## Table: minimum direct gaps of crystals that contain lutetium

This table covers 6 crystals that contain lutetium. It shows minimum direct gaps. These were computed with LDA (VWN), using FLEUR MaX-R8.1. The crystal structures were relaxed beforehand with PBE. The mean atomic mass is not a calculated result. It follows from the formula.

| crystal | minimum direct gap (eV) | mean atomic mass (u) |
|---|---|---|
| LuYSe2F2 (R-3m) | 2.573 | 76.64 |
| LaLuSO2 (P3m1) | 2.698 | 75.59 |
| LuTaO4 (P2_1) | 3.245 | 69.99 |
| LaLu2ScO6 (P3m1) | 3.611 | 62.98 |
| LuNbO4 (P2_1) | 2.921 | 55.31 |
| LuAlO3 (I4/mcm) | 3.924 | 49.99 |

LuAlO3 has the largest minimum direct gap, at 3.924 eV. LuYSe2F2 has the smallest, at 2.573 eV. As a rule, a larger minimum direct gap comes with a lower mean atomic mass. The rule is not strict. The tendency does not hold for LuTaO4 and LuNbO4. The minimum direct gap is 3.245 eV for LuTaO4 and 2.921 eV for LuNbO4. The mean atomic mass is 69.99 u for LuTaO4 and 55.31 u for LuNbO4, so higher for LuTaO4.